For 12 crystals that contain oxygen, the Debye temperature, minimum optical phonon frequency and elastic constant C44 given below were computed with the unnamed code at the PBEsol level.

| crystal | structure | elastic Debye temperature (K) | min. optical phonon at Γ (cm⁻¹) | C44 (GPa) |
|---|---|---|---|---|
| GaInO3 | R32 | 491.5 | 128.95 | 67.7 |
| YGaO3 | R32 | 489.1 | 128.28 | 60.0 |
| TaGaO4 | I4_1/amd | 488.9 | 109.80 | 78.0 |
| MgZn4O5 | I-4m2 | 415.1 | 86.30 | 66.2 |
| ZnGaIn3CdO8 | R3m | 403.6 | 80.64 | 48.9 |
| PbSb2O6 | R3 | 267.6 | 70.13 | 31.6 |
| BaNaTa2O6 | P4/mmm | 524.4 | 59.68 | 83.3 |
| ScI3O9 | P6_3 | 257.6 | 51.46 | 20.7 |
| Lu2GaInO6 | P-6m2 | 406.4 | −59.00 | 80.4 |
| BaTiO3 | P6_3/mmc | 522.7 | −94.71 | 65.3 |
| KAsO2 | R-3m | 469.4 | −221.36 | 46.5 |
| CaZrAl2O6 | P4/mmm | 834.7 | −240.67 | 138.8 |

A comparison of the Debye temperature with the minimum optical phonon frequency yields no discernible pattern across this set. BaNaTa2O6 and BaTiO3 are almost identical in Debye temperature, with 524.4 K and 522.7 K, but differ markedly in minimum optical phonon frequency: 59.68 cm⁻¹ against −94.71 cm⁻¹. The highest minimum optical phonon frequency in the table, 128.95 cm⁻¹, belongs to GaInO3, and the lowest, −240.67 cm⁻¹, to CaZrAl2O6.

Negative entries in the table of phonon frequencies correspond to imaginary frequencies. Their presence shows that the structure, as given, is unstable.